Comparing transverse speed of sound, shear modulus, minimum optical phonon frequency and volume per atom among crystals of space group Pmm2

The table below lists the transverse speed of sound, shear modulus, minimum optical phonon frequency and volume per atom of 8 crystals of space group Pmm2. All values were calculated with PBEsol in VASP.

| crystal | transverse speed of sound (km/s) | shear modulus (GPa) | min. optical phonon at Γ (cm⁻¹) | volume per atom (Å³) |
|---|---|---|---|---|
| Cd3HgSe2S2 | 1.640 | 15.92 | 25 | 26.652 |
| MgZnHg2Se4 | 1.624 | 16.63 | 17 | 26.539 |
| YCuTeO | 2.255 | 30.70 | 56 | 20.344 |
| Al8SbAs7 | 3.158 | 37.69 | 53 | 23.669 |
| Cu3Ir | 2.098 | 57.13 | 78 | 12.240 |
| Ta2WMoP4 | 3.625 | 140.62 | 74 | 14.820 |
| B3AsP2 | 6.254 | 150.06 | 145 | 12.211 |
| MnFe3 | 4.603 | 197.50 | 166 | 9.907 |

Among these crystals, the volume per atom is largest for Cd3HgSe2S2 and smallest for MnFe3, with values of 26.652 Å³ and 9.907 Å³ respectively. There is a general tendency for the volume per atom to be smaller where the minimum optical phonon frequency is higher. The tendency does not hold for every pair. Compare Cd3HgSe2S2 and MgZnHg2Se4: Cd3HgSe2S2 has the higher minimum optical phonon frequency (25 cm⁻¹ against 17 cm⁻¹), while its volume per atom is larger (26.652 Å³ against 26.539 Å³).